Calculations with the unnamed code at the r2SCAN level supply the static permittivity, mean nearest-neighbour distance and refractive index of the 7 crystals that contain arsenic assembled in the table.

| crystal | structure | static relative permittivity | mean nearest-neighbour distance (Å) | long-wavelength refractive index |
|---|---|---|---|---|
| B2AsP | P-4m2 | 9.2 | 2.001 | 3.0 |
| Al4As3P | Amm2 | 10.0 | 2.418 | 2.8 |
| Zr2As3PS12 | Pm | 10.6 | 2.165 | 2.5 |
| Ga6AsP5 | P3m1 | 11.4 | 2.370 | 3.1 |
| Al5Sb4As | I-4 | 11.4 | 2.575 | 3.2 |
| Al2Ga4As3P3 | P1 | 11.4 | 2.388 | 3.1 |
| Cd2SiGeAsP3 | P1 | 13.2 | 2.355 | 3.3 |

Taken together, the entries show the refractive index growing with the static permittivity in most cases, so that a higher static permittivity mostly goes with a higher refractive index. A counterexample is provided by Zr2As3PS12, whose static permittivity is higher than that of B2AsP (10.6 against 9.2) while its refractive index is lower (2.5 against 3.0). B2AsP has the lowest static permittivity in the table, 9.2, whereas that of Cd2SiGeAsP3, 13.2, is the highest.